## Calculated minimum direct gaps of crystals of space group Cmmm that contain oxygen

The following data cover 10 crystals of space group Cmmm that contain oxygen. Their minimum direct gaps were calculated with r2SCAN+rVV10, using VASP 6.6.1. All crystal structures were relaxed beforehand with r2SCAN. Mean atomic masses are taken from the formulae and do not come from the calculations.

```
crystal	mean atomic mass (u)	minimum direct gap (eV)
TiGeO4	30.75	1.650
NbBiO4	60.98	1.667
ZrGe3Sn2O9	46.03	1.963
BiSbO4	65.79	2.379
HfTi2Pb3O9	69.32	2.490
ZrHf2GeO8	54.07	3.014
ZrHf2TiO8	52.01	3.031
ZrHf2SiO8	50.36	3.135
Ta2O5	63.13	3.275
La2LuAl3O9	45.18	4.118
```

Within this set of crystals, the minimum direct gap cannot be read off from the mean atomic mass.